Table of change in volume per atom and distance to the site's neighbours for point defects in crystals that contain hafnium

The following table summarises change in volume per atom and distance to the site's neighbours for 17 point defects in crystals that contain hafnium. The values were computed in Quantum ESPRESSO at the PBE level.

```
crystal     crystal structure                      defect  change in volume (%)  mean distance to neighbours (Å)
ZrHfAs2                 P-6m2  Sb-doped, cell of 32 atoms                   1.1                             2.92
HfTiSi2Ge2               F222                     16.7% W                  −1.6                             2.76
HfPtSi           half-Heusler                      25% Co                  −3.5                             2.52
Hf4C3N                   R-3m  Cl-doped, cell of 32 atoms                   2.2                             2.50
Zr3HfO8                  Pmm2   P-doped, cell of 24 atoms                   7.9                             2.44
HfCrCN                     Cm   O-doped, cell of 32 atoms                   0.0                             2.30
Hf3NbN4                 Pm-3m                    8.33% Zr                   0.3                             2.29
ZrHf5N6                 P-6m2                     6.67% W                  −0.9                             2.23
HfO2                   Pca2_1                    12.5% Zr                   0.2                             2.18
HfTi2N3                  Immm                     6.67% C                   0.4                             2.16
HfSiC2                     Cm                      10% Sc                  −0.3                             2.16
HfAlN2F                 P-6m2                    16.7% Zn                   1.3                             2.12
Hf4CN                    Cmmm                     12.5% V                  −4.0                             2.11
Hf3Si3N8                 R-3m   O-doped, cell of 28 atoms                   0.3                             2.11
HfTiNi2O6                  R3  Cr-doped, cell of 40 atoms                   0.2                             2.02
HfTi3O8                 P-4m2                    8.33% Nb                   0.9                             1.99
SrHfO3                 I4/mcm  Ni-doped, cell of 40 atoms                  −2.4                             1.97
```

Within this set, the distance to the site's neighbours cannot be inferred from the change in volume per atom, as no clear relation between them is seen. If the table is divided, the 3 crystals that contain zirconium give a mean change in volume per atom of 2.7 %, and the others give −0.4 %. Values of the change in volume per atom range from −4.0 % for Hf4CN with 12.5% V to 7.9 % for P-doped Zr3HfO8.